The table below lists the lattice parameter b, mean nearest-neighbour distance, lattice parameter c and formation energy of 6 crystals of space group P2/m that contain phosphorus, all calculated with PET-MAD-S 1.6 in UPET.

\begin{tabular}{lrrrr}
\hline
crystal & b (Å) & mean nearest-neighbour distance (Å) & c (Å) & formation energy (eV/atom) \\
\hline
NaLaCd4P4 & 4.33 & 2.6865 & 7.465 & -0.64 \\
AlSbP2F2 & 4.11 & 2.0475 & 5.705 & -1.09 \\
NaLaZn4P4 & 4.06 & 2.5277 & 6.970 & -0.75 \\
AlSbP2Cl2 & 3.92 & 2.3864 & 7.142 & -0.37 \\
AlSbP2Br2 & 3.91 & 2.4731 & 7.815 & -0.24 \\
CaZn2AsP & 3.89 & 2.5140 & 6.205 & -0.50 \\
\hline
\end{tabular}

A higher formation energy usually goes together with a smaller lattice parameter b in this table. A case that does not fit is that of NaLaCd4P4 and AlSbP2F2. The formation energy is -0.64 eV/atom for NaLaCd4P4 and -1.09 eV/atom for AlSbP2F2, and the lattice parameter b is 4.33 Å and 4.11 Å, so the crystal with the higher formation energy here has the larger lattice parameter b. The lattice parameter b decreases steadily along the series AlSbP2F2 4.11 Å, AlSbP2Cl2 3.92 Å, AlSbP2Br2 3.91 Å, in which one element is replaced by the next one down its group. The lattice parameter b ranges from 3.89 Å for CaZn2AsP to 4.33 Å for NaLaCd4P4.